Calculated minimum optical phonon frequency and band gap of crystals that contain germanium

In what follows, 14 crystals that contain germanium are compared by their minimum optical phonon frequency and band gap, all calculated with PBEsol in GPAW.

| crystal | min. optical phonon at Γ (cm⁻¹) | band gap (eV) |
|---|---|---|
| TaSi3Ge4 (P-43m) | 54.1 | 0.00 |
| Ru2SiGe (P2_1) | 135.0 | 0.15 |
| CsGeI2Cl (P4/mmm) | -133.0 | 0.23 |
| Ti2SiGe (P-6m2) | 181.4 | 0.00 |
| Hf2GeSn (R3m) | 96.5 | 0.00 |
| CsNaGeBr6 (F-43m) | -30.6 | 0.19 |
| Si2GeC (I-42d) | 143.7 | 0.38 |
| Si6GeC5 (P31m) | 174.8 | 1.39 |
| Ge2SnTe3 (P3m1) | 54.2 | 0.36 |
| VGe2B (P3m1) | 144.6 | 0.00 |
| Mg4GeBr4 (P-43m) | -69.8 | 0.63 |
| Si3Ge (Pmn2_1) | 92.2 | 0.44 |
| NbRuGe (P-6m2) | 115.2 | 0.00 |
| HfSiGe2 (P-4m2) | -38.5 | 0.00 |

Judging from this table, the minimum optical phonon frequency says little about the band gap. Between CsGeI2Cl and Ti2SiGe lies the full spread in minimum optical phonon frequency, from -133.0 cm⁻¹ to 181.4 cm⁻¹.

Measured band gaps are usually larger than those calculated with PBEsol. By convention, an imaginary phonon frequency is reported here as a negative number. Any such entry in the table means that the structure, as given, is not stable.